This memo reports minimum optical phonon frequency, Debye temperature and longitudinal speed of sound for 10 crystals of space group Cmmm. All values come from PET-OMat-S calculations in UPET 0.3.1.

\begin{tabular}{lrrr}
\hline
crystal & min. optical phonon at Γ (cm⁻¹) & elastic Debye temperature (K) & longitudinal speed of sound (km/s) \\
\hline
VW2MoSi8 & 106 & 619.5 & 7.3 \\
TaW3 & 92 & 318.3 & 4.7 \\
Zr2ZnInNi & 82 & 335.1 & 4.9 \\
AlNiCu2 & 90 & 347.9 & 5.2 \\
VWSi2Ge2 & 127 & 524.4 & 6.3 \\
Ta2VO6 & 38 & 475.2 & 6.1 \\
Al6CuPt3Ir2 & 62 & 312.6 & 4.7 \\
Al3CuRu2 & 133 & 514.1 & 6.5 \\
W2MoO9 & -324 & 588.7 & 7.5 \\
In2CoAu & -38 & 216.1 & 3.6 \\
\hline
\end{tabular}

In general, where the Debye temperature is higher, the longitudinal speed of sound is higher too. Compare VW2MoSi8 and W2MoO9. The Debye temperature of VW2MoSi8 is higher, 619.5 K against 588.7 K, yet its longitudinal speed of sound of 7.3 km/s is lower than the 7.5 km/s of W2MoO9.

The longitudinal speed of sound ranges from 3.6 km/s for In2CoAu up to 7.5 km/s for W2MoO9. Splitting the table, the 4 crystals that contain tungsten give a mean longitudinal speed of sound of 6.5 km/s, the remaining ones 5.2 km/s.

Read negative entries in this phonon table as imaginary frequencies. Where one appears, the structure does not hold as a stable form.